Values of minimum direct gap and surface energy are given for 7 films with (001) faces that contain chlorine. All were calculated with PBEsol in Quantum ESPRESSO.

<table>
<tr><th>crystal</th><th>crystal structure</th><th>film</th><th>minimum direct gap (eV)</th><th>surface energy (J/m²)</th></tr>
<tr><td>NaCl(001)</td><td>rock salt</td><td>11.2 Å</td><td>5.01</td><td>0.17</td></tr>
<tr><td>LiCl(001)</td><td>rock salt</td><td>7.6 Å</td><td>5.93</td><td>0.18</td></tr>
<tr><td>Hg2P3Cl(001)</td><td>C2/c</td><td>11.2 Å</td><td>0.40</td><td>0.63</td></tr>
<tr><td>K4NaCl5(001)</td><td>I4/m</td><td>9.2 Å</td><td>4.97</td><td>0.13</td></tr>
<tr><td>KClO4(001)</td><td>Pnma</td><td>3.6 Å</td><td>5.64</td><td>0.11</td></tr>
<tr><td>NaClO4(001)</td><td>Cmcm</td><td>10.7 Å</td><td>5.99</td><td>0.11</td></tr>
<tr><td>AgCl(001)</td><td>rock salt</td><td>21.8 Å</td><td>2.19</td><td>0.20</td></tr>
</table>

A higher surface energy mostly goes with a smaller minimum direct gap in this set. The tendency does not hold in every case. Compare LiCl(001) and K4NaCl5(001): the former has the higher surface energy (0.18 J/m² against 0.13 J/m²), but its minimum direct gap is larger (5.93 eV against 4.97 eV).